# Calculated band gap and effective hole mass of crystals of four elements

Below are the band gap and effective hole mass of 6 crystals of four elements. These were computed, not measured. We used rSCAN as run in VASP 6.6.1. We did not relax the structures here. That had been done earlier with LDA. The mean atomic mass was not a result of the calculations. It followed from the formula.

| crystal | structure | band gap (eV) | hole mass (mₑ) | mean atomic mass (u) |
|---|---|---|---|---|
| Mg2SiGeN4 | Pc | 4.16 | 1.6 | 25.7 |
| La2SnPbO6 | R3 | 2.99 | 2.0 | 70.0 |
| MgZn3CdS5 | R3m | 2.34 | 0.6 | 49.3 |
| ZnCu2SiS4 | I-42m | 1.83 | 0.6 | 43.6 |
| Li5GaTeN2 | P4/mmm | 0.80 | 0.6 | 28.9 |
| Sr4SiIBr3 | P-43m | 0.45 | 0.5 | 82.8 |

A larger band gap generally went with a larger effective hole mass. This was a tendency, not a strict rule. Mg2SiGeN4 went against this. Its band gap was larger than that of La2SnPbO6 (4.16 eV against 2.99 eV). Yet its effective hole mass was smaller: 1.6 mₑ against 2.0 mₑ. The effective hole mass ranged from 0.5 mₑ for Sr4SiIBr3 to 2.0 mₑ for La2SnPbO6.